We look at the effective electron mass, effective hole mass and band gap of 7 crystals that contain aluminium. The numbers are calculated, not measured. The method is v2-sregTM, and the program is VASP 6.6.1. Before these calculations, all structures had been relaxed with r2SCAN.

| crystal | electron mass (mₑ) | hole mass (mₑ) | band gap (eV) |
|---|---|---|---|
| LiAl3As2Se2 (P-4m2) | 0.366 | 0.5 | 2.035 |
| Al5SbAs4 (Imm2) | 0.330 | 0.4 | 1.055 |
| Ca2AlAgS4 (I-42m) | 0.294 | 1.9 | 2.144 |
| Sc2AlGaN4 (P3m1) | 0.292 | 3.5 | 2.834 |
| CaMgAlAgS4 (I-4) | 0.275 | 1.9 | 2.398 |
| Mg2AlAgS4 (I-42m) | 0.260 | 1.8 | 2.625 |
| Al3AuAs2Se2 (P-4m2) | 0.129 | 0.4 | 0.921 |

Crystals with a larger effective hole mass mostly have a larger band gap as well. This is a tendency, not a strict rule. One exception is Ca2AlAgS4 against Mg2AlAgS4. Ca2AlAgS4 has the larger effective hole mass (1.9 mₑ against 1.8 mₑ). Yet its band gap is smaller: 2.144 eV against 2.625 eV. The 3 crystals that contain arsenic have a mean band gap of 1.337 eV. The others have a mean of 2.500 eV.